## Computed minimum direct gaps for crystals that contain antimony

Calculations with PBE, carried out in Quantum ESPRESSO, provided the minimum direct gaps of the 14 crystals that contain antimony given in the table. The mean atomic mass is given for reference and is derived from the chemical formula alone.

```
crystal,structure,minimum direct gap (eV),mean atomic mass (u)
Sr2GaSbO6,I4/m,1.3,46.27
Al3InSb4,R3m,0.5,85.35
Na3Sb,Fm-3m,0.4,47.68
Al2Ga2SbAs3,Cm,0.5,67.49
B4SbAsP2,R3m,1.7,37.73
MgSbF5,P2_1/c,4.2,34.44
Al5SbAs4,R3m,0.6,55.64
K3Nb2SbO9,P4/mmm,1.6,37.92
Al4InSb5,R3m,0.6,83.15
AlGaSbP,I2_12_12_1,0.4,62.36
CuSbF4,R-3m,1.0,43.55
K4TaSbO6,P3,3.1,46.26
Zr2CuSbO6,P4/mmm,0.7,46.37
Na2Sr6BiSbO12,R-3,2.2,49.75
```

Where the mean atomic mass is higher, the minimum direct gap is mostly smaller. Counter to this tendency, the minimum direct gap of Al4InSb5 (0.6 eV) is larger than that of Na3Sb (0.4 eV), even though the mean atomic mass of Al4InSb5 is higher (83.15 u vs 47.68 u). Na2Sr6BiSbO12 and CuSbF4 constitute a further exception. The mean atomic mass of Na2Sr6BiSbO12 (49.75 u) is higher than that of CuSbF4 (43.55 u), but its minimum direct gap (2.2 eV) is larger than that of CuSbF4 (1.0 eV). A mean minimum direct gap of 0.5 eV is obtained for the 5 crystals that contain aluminium, compared with 1.8 eV for the rest. Although the mean atomic masses of Sr2GaSbO6 and K4TaSbO6 are almost equal, at 46.27 u and 46.26 u, their minimum direct gaps are clearly different, at 1.3 eV and 3.1 eV.